In the table that follows, 10 crystals that contain silicon are listed together with their density of states near the Fermi level, Fermi velocity and formation energy, as calculated with PBEsol in GPAW. It should be borne in mind that the mean atomic mass is determined by the chemical formula alone and was not calculated.

```
crystal            DOS within 0.2 eV of the Fermi level (states/eV per atom)  mean Fermi velocity (×10⁵ m/s)  formation energy (eV/atom)  mean atomic mass (u)
NbVSiC (R3m)                                                            0.89                           3.524                     -0.4672                 45.99
TiNbSi2 (Pmm2)                                                          0.58                           4.592                     -0.5198                 49.24
TiTaSi2 (Pmm2)                                                          0.56                           4.911                     -0.4604                 71.25
Li2CdSi (P-6m2)                                                         0.47                           8.005                      0.2871                 38.59
Ag2HgSi (F-43m)                                                         0.47                           7.478                      0.2862                111.10
TiMoSi2 (Imm2)                                                          0.42                           4.611                     -0.4663                 50.00
PtSi (wurtzite)                                                         0.32                           9.308                     -0.3287                111.58
SiGe2C (R3m)                                                            0.27                           8.707                      0.4669                 46.34
NiPtSiGe (Pmm2)                                                         0.23                           6.492                     -0.4070                 88.62
MgSi2 (CdI2 type)                                                       0.20                           8.754                      0.0459                 26.82
```

A tendency is seen for the Fermi velocity to increase with the formation energy: crystals with a higher formation energy mostly show a higher Fermi velocity. The tendency does not hold for Li2CdSi and PtSi. Here Li2CdSi has the higher formation energy (0.2871 eV/atom, against -0.3287 eV/atom for PtSi), but its Fermi velocity, 8.005 ×10⁵ m/s, is lower than the 9.308 ×10⁵ m/s found for PtSi. Of the crystals listed, 3 contain titanium. Their mean Fermi velocity is 4.705 ×10⁵ m/s, against 7.467 ×10⁵ m/s for the others. The Fermi velocity ranges from 3.524 ×10⁵ m/s for NbVSiC to 9.308 ×10⁵ m/s for PtSi.